# Calculated band gaps of crystals of space group C222

For 10 crystals of space group C222, the band gaps are given in the following table. The values were obtained from calculations with PBEsol in ABINIT. The mean atomic mass is not calculated in the same way as the other columns. It is obtained from the formula alone.

```
crystal       mean atomic mass (u)  band gap (eV)
Si2GeO6                         25          4.595
Ti2SnO6                         34          3.580
Al2GaP3                         36          1.468
HfTi3O8                         38          2.309
Al4GaInP6                       40          1.481
ZrHfTi2O8                       41          2.281
Y3AlGa3InN8                     46          1.698
Y3AlGa2In2N8                    48          0.863
Y3AlIn4N8                       54          0.886
W2MoSi6                         70          0.000
```

It can be seen that mean atomic mass and band gap mostly run in opposite directions: the crystals with a higher mean atomic mass usually have a smaller band gap. The trend does not hold everywhere. Compared with Al2GaP3, ZrHfTi2O8 has a higher mean atomic mass (41 u against 36 u), but its band gap is larger (2.281 eV against 1.468 eV). The largest band gap in the table is found for Si2GeO6 (4.595 eV), and the smallest band gap for W2MoSi6 (0.000 eV).